Values of change in volume per atom and gap between filled and empty levels in indium-doped crystals that contain arsenic

Using GPAW 26.7.0 and PBEsol, we obtained the change in volume per atom and gap between filled and empty levels of 10 indium-doped crystals that contain arsenic, listed in the table that follows.

```
crystal      crystal structure                      defect  change in volume (%)  gap between filled and empty levels (eV)
Ga8SbAs7                   R3m  In-doped, cell of 48 atoms                  0.85                                     0.000
AlGa5As6                  P3m1  In-doped, cell of 48 atoms                  0.88                                     0.445
AlGa2As3                P6_3mc  In-doped, cell of 36 atoms                  1.12                                     0.608
Ga6SbAs5                  P3m1  In-doped, cell of 36 atoms                  1.12                                     0.000
GaAl3As4                 P-43m  In-doped, cell of 32 atoms                  1.18                                     1.153
GaAlAs2                     Cm  In-doped, cell of 32 atoms                  1.22                                     1.032
Al4GaSb2As3               Imm2  In-doped, cell of 30 atoms                  1.24                                     0.733
Ga3AlAs4                  Pmm2  In-doped, cell of 32 atoms                  1.26                                     0.639
Ga4SbAs3                  P3m1  In-doped, cell of 32 atoms                  1.29                                     0.000
Ga2CuAsS2                I-4m2  In-doped, cell of 30 atoms                  1.44                                     0.000
```

The gap between filled and empty levels and the change in volume per atom vary largely independently of each other across the table. The mean gap between filled and empty levels is 0.768 eV among the 6 entries that contain aluminium and 0.000 eV among those that do not.